**Worked example: density of states near the Fermi level and defect formation energy of boron interstitials in crystals that contain silicon**

The table below lists the density of states near the Fermi level and defect formation energy of 7 boron interstitials in crystals that contain silicon, all calculated with PBEsol in Quantum ESPRESSO.

| crystal | crystal structure | defect | DOS within 0.4 eV of the Fermi level (states/eV per atom) | defect formation energy (eV) |
|---|---|---|---|---|
| SiP2 | Pa-3 | B interstitial, cell of 25 atoms | 0.11 | 1.398 |
| WSi2 | I4/mmm | B interstitial, cell of 28 atoms | 0.22 | 3.344 |
| RuSi | CsCl type | B interstitial, cell of 33 atoms | 0.27 | 2.965 |
| TiSi2 | Fddd | B interstitial, cell of 37 atoms | 0.31 | 0.705 |
| HfSi | Pnma | B interstitial, cell of 33 atoms | 0.31 | 1.753 |
| TiCo2NiSi5 | Imm2 | B interstitial, cell of 37 atoms | 0.37 | 0.915 |
| Zr3Ti2Si3 | P6_3/mcm | B interstitial, cell of 33 atoms | 0.61 | −0.703 |

As a general tendency, where the defect formation energy is higher, the density of states near the Fermi level is lower. This does not hold for every pair. Although the defect formation energy of the B interstitial in RuSi (2.965 eV) is higher than that of the B interstitial in SiP2 (1.398 eV), the density of states near the Fermi level of the B interstitial in RuSi is higher: 0.27 states/eV per atom against 0.11 states/eV per atom. The 3 crystals that contain titanium have a mean density of states near the Fermi level of 0.43 states/eV per atom, while the others average 0.23 states/eV per atom. Of all the crystals listed, the B interstitial in Zr3Ti2Si3 has the highest density of states near the Fermi level (0.61 states/eV per atom) and the B interstitial in SiP2 the lowest (0.11 states/eV per atom).

The defects considered carry no charge, and the energies assume that atoms are exchanged with the pure elements.